For 12 crystals that contain carbon, maximum atomic spin moment, density of states near the Fermi level and degree of spin polarisation near the Fermi level were computed. The method was r2SCAN, and the program was the unnamed code. The table shows the results. Before these calculations, the structures had been relaxed with PBEsol. Unlike the other values, the mean atomic mass is fixed by the formula.

<table>
<tr><th>crystal</th><th>structure</th><th>max. spin moment of an atom (μB)</th><th>DOS within 0.2 eV of the Fermi level (states/eV per atom)</th><th>mean atomic mass (u)</th><th>degree of spin polarisation (%)</th></tr>
<tr><td>V3C2F</td><td>P-4m2</td><td>0.9</td><td>0.55</td><td>33</td><td>0.7</td></tr>
<tr><td>MnCoTeC</td><td>Pmn2_1</td><td>2.6</td><td>0.43</td><td>63</td><td>12.4</td></tr>
<tr><td>Al2Co6C</td><td>P4/mmm</td><td>1.6</td><td>0.61</td><td>47</td><td>14.4</td></tr>
<tr><td>Cr3C2F</td><td>P-4m2</td><td>1.5</td><td>0.42</td><td>33</td><td>18.7</td></tr>
<tr><td>TaV2CrC4</td><td>C2/m</td><td>1.9</td><td>0.32</td><td>48</td><td>36.2</td></tr>
<tr><td>Ni8AsC</td><td>P4/mmm</td><td>1.0</td><td>1.08</td><td>56</td><td>36.9</td></tr>
<tr><td>In2Co3Ni3C2</td><td>P-4m2</td><td>1.2</td><td>0.65</td><td>61</td><td>41.5</td></tr>
<tr><td>LuFeBC</td><td>P4mm</td><td>1.9</td><td>0.47</td><td>63</td><td>42.3</td></tr>
<tr><td>Fe3C2F</td><td>P-4m2</td><td>2.0</td><td>0.64</td><td>35</td><td>44.6</td></tr>
<tr><td>Ta2Cr3CN4</td><td>Amm2</td><td>0.9</td><td>0.31</td><td>59</td><td>50.2</td></tr>
<tr><td>Ni8CN</td><td>P4/mmm</td><td>0.8</td><td>1.22</td><td>50</td><td>62.0</td></tr>
<tr><td>VSi4C5</td><td>Imm2</td><td>0.8</td><td>0.22</td><td>22</td><td>99.5</td></tr>
</table>

The density of states near the Fermi level and the mean atomic mass show no clear relation in this table. 3 crystals contain nickel. Their mean density of states near the Fermi level is 0.98 states/eV per atom. For the others it is 0.44 states/eV per atom. Some of these crystals exist only on paper. Calculations of this kind cannot tell which ones can be made.